Crystals that contain tungsten, calculated density and formation energy

The table below gives the density and formation energy of 17 crystals that contain tungsten, which I calculated with PBEsol in Quantum ESPRESSO 7.5.

```
crystal    structure  density (g/cm³)  formation energy (eV/atom)
Co7W           Fm-3m           11.367                       0.062
W4Mo            R-3m           17.704                      -0.002
HfCoW           Fmmm           15.507                      -0.158
VW2Si3Ge3       I4mm            9.594                      -0.266
TiNi4W          C2/m           10.815                      -0.272
TaWCN         P4/mmm           15.545                      -0.361
WP              Pnma           12.498                      -0.466
VWCN            P3m1           11.412                      -0.490
TiWSi4          Cmme            7.011                      -0.495
WN2         P6_3/mmc           12.430                      -0.507
FeCo2WP2      Pmn2_1           10.335                      -0.552
WSO             Cmmm            9.096                      -1.093
WSnO5           I4mm            4.857                      -1.736
GaCuW2O8          P2            8.167                      -1.881
W2MoO9          Cmmm            5.641                      -2.085
WO3           P4/nmm            6.904                      -2.183
MgWO4           Cmcm            5.691                      -2.413
```

- On the whole, the density rises with the formation energy, though not for every pair.
- Co7W goes against this. Its formation energy is higher than that of TaWCN (0.062 eV/atom against -0.361 eV/atom), yet its density is lower (11.367 g/cm³ against 15.545 g/cm³).
- Mean formation energy: -1.898 eV/atom for the 6 crystals that contain oxygen, -0.319 eV/atom for the rest.